# Minimum direct gap, elastic constant C44 and elastic constant C12 for a set of crystals that contain barium

We used GPAW 26.7.0 with PBEsol to calculate the minimum direct gap, elastic constant C44 and elastic constant C12 of 13 crystals that contain barium. The table shows the values.

| crystal | structure | minimum direct gap (eV) | C44 (GPa) | C12 (GPa) |
|---|---|---|---|---|
| BaLiAs | P6_3/mmc | 0.789 | 31.21 | 16.8 |
| Ba2ZnTeO6 | Fm-3m | 0.815 | 90.13 | 108.4 |
| CsBa2AsBr2 | P-6m2 | 1.058 | 11.97 | 18.4 |
| BaSnO3 | cubic perovskite | 1.352 | 97.39 | 85.6 |
| Ba3SeO2 | P-3m1 | 1.613 | 38.27 | 44.4 |
| Ba4TeSe3 | Pm-3m | 1.649 | 14.19 | 11.6 |
| BaPbS2 | R-3m | 1.674 | 41.40 | 28.8 |
| BaSrTiO4 | I4mm | 2.082 | 50.04 | 76.0 |
| BaI2 | P-62m | 2.815 | 13.66 | 22.5 |
| BaZrO3 | cubic perovskite | 3.333 | 88.29 | 83.0 |
| BaZr2PbO6 | P4/mmm | 3.431 | 70.95 | 90.9 |
| Ba2ZrHfO6 | P4/mmm | 3.434 | 90.63 | 82.8 |
| Ba2HF3 | R3m | 4.102 | 23.79 | 36.6 |

We find no clear link between the minimum direct gap and the elastic constant C12 here.